For 11 crystals that contain magnesium, the effective electron mass and minimum direct gap were calculated with LAK. The calculations were done in VASP 6.6.1. The table shows the results. A relaxation with PBE was done first. The calculations here use the resulting structures. The mean atomic mass is not a calculated result. It follows directly from the chemical formula.

```
crystal,electron mass (mₑ),minimum direct gap (eV),mean atomic mass (u)
MgS (P6_3mc),0.29,4.462,28
MgSi2SnO7 (C2),0.45,4.137,28
CaMgC4 (Cm),0.52,3.492,19
Mg4SiSnO8 (F-43m),0.36,3.979,27
Mg2SiGeO6 (R3),0.40,5.553,25
Mg2Zn5CdS8 (R3m),0.24,2.637,47
MgTe (P6_3mc),0.20,3.249,76
Mg2TiGeO6 (R3),1.56,3.886,27
Mg2ZnCdO4 (R3m),0.30,2.139,36
Mg2Zn5CdTe8 (R3m),0.13,1.636,94
MgSe (P6_3mc),0.23,3.635,52
```

In most cases, a higher mean atomic mass goes with a smaller effective electron mass. One exception can be seen when MgSi2SnO7 is compared with Mg4SiSnO8. MgSi2SnO7 has the higher mean atomic mass, 28 u against 27 u. But its effective electron mass is larger, 0.45 mₑ against 0.36 mₑ. The series MgS 0.29 mₑ, MgSe 0.23 mₑ, MgTe 0.20 mₑ follows one group of the periodic table downward. The effective electron mass becomes smaller at every step. Of all crystals in the table, Mg2TiGeO6 has the largest effective electron mass, at 1.56 mₑ. Mg2Zn5CdTe8 has the smallest effective electron mass, at 0.13 mₑ.